We calculated the change in volume per atom and distance to the site's neighbours of 8 point defects in crystals that contain cadmium. The method was SevenNet-0. The calculations ran in SevenNet.

```
crystal    crystal structure                      defect  change in volume (%)  mean distance to neighbours (Å)
MgZnCdO3                P3m1  Cl-doped, cell of 36 atoms                 3.062                             2.59
MgZn2CdS4                R3m  In-doped, cell of 32 atoms                 1.662                             2.52
Cd6Se5S                   R3  Sb-doped, cell of 24 atoms                 1.477                             2.81
CdSnS3                   R-3  In-doped, cell of 30 atoms                 0.138                             2.56
MgCdSeS                 P3m1  In-doped, cell of 36 atoms                -0.113                             2.57
MgCdC2O6                 R-3  Ga-doped, cell of 40 atoms                -0.994                             2.03
Cd2SnO4                 Pbam  Cu-doped, cell of 28 atoms                -1.386                             2.27
Cd3TeSeS                P3m1   P-doped, cell of 24 atoms                -1.991                             2.50
```

As a rule, a larger change in volume per atom goes with a larger distance to the site's neighbours in this table. Compare In-doped MgZn2CdS4 with In-doped MgCdSeS. In-doped MgZn2CdS4 has a change in volume per atom of 1.662 %, In-doped MgCdSeS one of -0.113 %. Still, In-doped MgZn2CdS4 has a smaller distance to the site's neighbours, with 2.52 Å against 2.57 Å. Ga-doped MgCdC2O6 and P-doped Cd3TeSeS are another exception. Ga-doped MgCdC2O6 has the larger change in volume per atom, with -0.994 % against -1.991 %. Yet its distance to the site's neighbours of 2.03 Å is smaller than that of P-doped Cd3TeSeS, which is 2.50 Å. The distance to the site's neighbours ranges from 2.03 Å for Ga-doped MgCdC2O6 to 2.81 Å for Sb-doped Cd6Se5S. Split the table into two groups. The 5 crystals that contain sulfur have a mean distance to the site's neighbours of 2.59 Å. The rest have a mean of 2.30 Å.